This table holds the mean nearest-neighbour distance, density and minimum optical phonon frequency of 15 crystals of space group P4/mmm. All values were computed in MACE at the MACE-MPA-0 level.

\begin{tabular}{lrrr}
\hline
crystal & mean nearest-neighbour distance (Å) & density (g/cm³) & min. optical phonon at Γ (cm⁻¹) \\
\hline
CaZrAl2O6 & 1.9821 & 4.670 & -204.6 \\
LuYAl2O6 & 1.9901 & 6.870 & -94.5 \\
TaCrC2 & 2.1542 & 10.657 & -132.8 \\
La2VPtO6 & 2.1585 & 7.950 & -216.0 \\
La2GePbO6 & 2.1739 & 7.288 & -275.1 \\
La2CdSnO6 & 2.1960 & 6.932 & -199.2 \\
ZrZn4As2N2 & 2.2065 & 6.338 & 31.1 \\
Ba2CaHf3O9 & 2.2438 & 7.588 & -131.0 \\
Ba2SrZr3O9 & 2.2858 & 5.679 & -57.4 \\
BaRuSO2 & 2.3246 & 5.943 & -144.1 \\
NbGaCo2 & 2.5367 & 8.854 & 113.7 \\
Mn3Zn4W & 2.6064 & 9.039 & -84.6 \\
CaMgHf2P4 & 2.6609 & 5.885 & 45.5 \\
NbWMo2 & 2.7746 & 11.831 & 145.0 \\
AlGa & 2.8837 & 4.657 & 127.3 \\
\hline
\end{tabular}

The minimum optical phonon frequency and the mean nearest-neighbour distance tend to go together. A higher minimum optical phonon frequency usually comes with a larger mean nearest-neighbour distance. Compare LuYAl2O6 and La2CdSnO6: the minimum optical phonon frequency is −94.5 cm⁻¹ for LuYAl2O6 and −199.2 cm⁻¹ for La2CdSnO6, while the mean nearest-neighbour distance is 1.9901 Å and 2.1960 Å. So here the higher minimum optical phonon frequency goes with the smaller mean nearest-neighbour distance. ZrZn4As2N2 and BaRuSO2 likewise do not follow the pattern. ZrZn4As2N2 has a higher minimum optical phonon frequency than BaRuSO2 (31.1 cm⁻¹ and −144.1 cm⁻¹), while its mean nearest-neighbour distance is smaller, at 2.2065 Å for ZrZn4As2N2 and 2.3246 Å for BaRuSO2. Split by whether they contain oxygen, the crystals give mean minimum optical phonon frequencies of −165.2 cm⁻¹ (the 8 that do) and 35.0 cm⁻¹ (the rest). The minimum optical phonon frequency ranges from −275.1 cm⁻¹ for La2GePbO6 up to 145.0 cm⁻¹ for NbWMo2. When a frequency in this table is negative, it should be read as imaginary. The presence of an imaginary frequency tells us that this form of the structure is not stable.